We calculated the longitudinal speed of sound, entropy at 298 K and heat capacity at 300 K of 6 crystals of space group P2/c with PET-OMAD-S. The calculations were run in UPET. The results are in the table.

```json
[
  {"crystal": "NbAlO4", "longitudinal speed of sound (km/s)": 7.86, "entropy at 298 K (J/(K·mol of atoms))": 14.7, "isobaric heat capacity at 300 K (J/(K·mol of atoms))": 17.9},
  {"crystal": "NbGaO4", "longitudinal speed of sound (km/s)": 7.05, "entropy at 298 K (J/(K·mol of atoms))": 17.6, "isobaric heat capacity at 300 K (J/(K·mol of atoms))": 19.0},
  {"crystal": "NbInO4", "longitudinal speed of sound (km/s)": 6.34, "entropy at 298 K (J/(K·mol of atoms))": 19.3, "isobaric heat capacity at 300 K (J/(K·mol of atoms))": 19.3},
  {"crystal": "ScTaO4", "longitudinal speed of sound (km/s)": 6.24, "entropy at 298 K (J/(K·mol of atoms))": 18.1, "isobaric heat capacity at 300 K (J/(K·mol of atoms))": 18.9},
  {"crystal": "TaInO4", "longitudinal speed of sound (km/s)": 5.69, "entropy at 298 K (J/(K·mol of atoms))": 19.8, "isobaric heat capacity at 300 K (J/(K·mol of atoms))": 19.2},
  {"crystal": "YTaS4", "longitudinal speed of sound (km/s)": 4.74, "entropy at 298 K (J/(K·mol of atoms))": 30.2, "isobaric heat capacity at 300 K (J/(K·mol of atoms))": 22.8}
]
```

NbAlO4 has the highest longitudinal speed of sound in the table, at 7.86 km/s. YTaS4 has the lowest longitudinal speed of sound, at 4.74 km/s. In most cases, a higher longitudinal speed of sound goes with a lower entropy at 298 K. There may be exceptions. Compare NbInO4 with ScTaO4. The longitudinal speed of sound is higher for NbInO4 (6.34 km/s) than for ScTaO4 (6.24 km/s). But the entropy at 298 K of NbInO4 (19.3 J/(K·mol of atoms)) is higher than that of ScTaO4 (18.1 J/(K·mol of atoms)). In the series NbAlO4 7.86 km/s, NbGaO4 7.05 km/s, NbInO4 6.34 km/s, one element moves down its group. The longitudinal speed of sound goes down every time. Taking only the 3 crystals that contain niobium, the mean longitudinal speed of sound is 7.08 km/s. Taking all the others, it is 5.56 km/s.